Calculated values of the lattice parameter a, band gap and density for 7 crystals of space group R3m that contain nitrogen are collected in the table. The calculations used PBEsol+D3(BJ) in SIESTA 5.4.2.

| crystal | a (Å) | band gap (eV) | density (g/cm³) |
|---|---|---|---|
| H6CNF | 4.3470 | 6.263 | 1.18 |
| GaAlN2 | 3.1293 | 2.841 | 4.78 |
| ZnSiN2 | 3.0399 | 0.852 | 4.90 |
| ZnSnN2 | 3.3828 | 0.000 | 6.54 |
| Al5As4N | 3.8355 | 0.000 | 3.72 |
| AlGaPN | 3.4385 | 0.000 | 3.95 |
| ZnGeN2 | 3.1787 | 0.000 | 6.03 |

The lattice parameter a ranges from 3.0399 Å for ZnSiN2 to 4.3470 Å for H6CNF. A larger lattice parameter a mostly goes with a lower density in this table. Against this tendency, ZnSnN2 has a larger lattice parameter a than GaAlN2 (3.3828 Å against 3.1293 Å) and still a higher density (6.54 g/cm³ against 4.78 g/cm³). The 3 crystals that contain zinc have a mean lattice parameter a of 3.2005 Å. For the others, the mean is 3.6876 Å. As a rule, PBEsol+D3(BJ) tends to give smaller band gaps than those found by measurement.